For 7 crystals of space group P3m1 I calculated the lattice parameter a, Fermi velocity and density of states near the Fermi level with r2SCAN+SOC, running the calculations in the unnamed code. The table lists the results.

\begin{tabular}{lrrr}
\hline
crystal & a (Å) & mean Fermi velocity (×10⁵ m/s) & DOS within 0.2 eV of the Fermi level (states/eV per atom) \\
\hline
TiNbC & 3.0825 & 2.7 & 0.9 \\
TiTaC & 3.0734 & 2.9 & 0.9 \\
Ti2AlPt & 2.9126 & 2.6 & 0.7 \\
NiTeSe & 3.7134 & 5.0 & 0.5 \\
PtTeSe & 3.9012 & 4.3 & 0.3 \\
HfWN2 & 3.1538 & 2.1 & 0.2 \\
AlInSbN & 3.9063 & 5.1 & 0.2 \\
\hline
\end{tabular}

I see a tendency for crystals with a higher Fermi velocity to have a larger lattice parameter a too, with some exceptions. Compare TiTaC with HfWN2. With 2.9 ×10⁵ m/s against 2.1 ×10⁵ m/s, TiTaC has a higher Fermi velocity, yet its lattice parameter a of 3.0734 Å is smaller than the 3.1538 Å of HfWN2. Averaged over the 3 crystals that contain titanium, the Fermi velocity is 2.7 ×10⁵ m/s. For the rest it is 4.1 ×10⁵ m/s.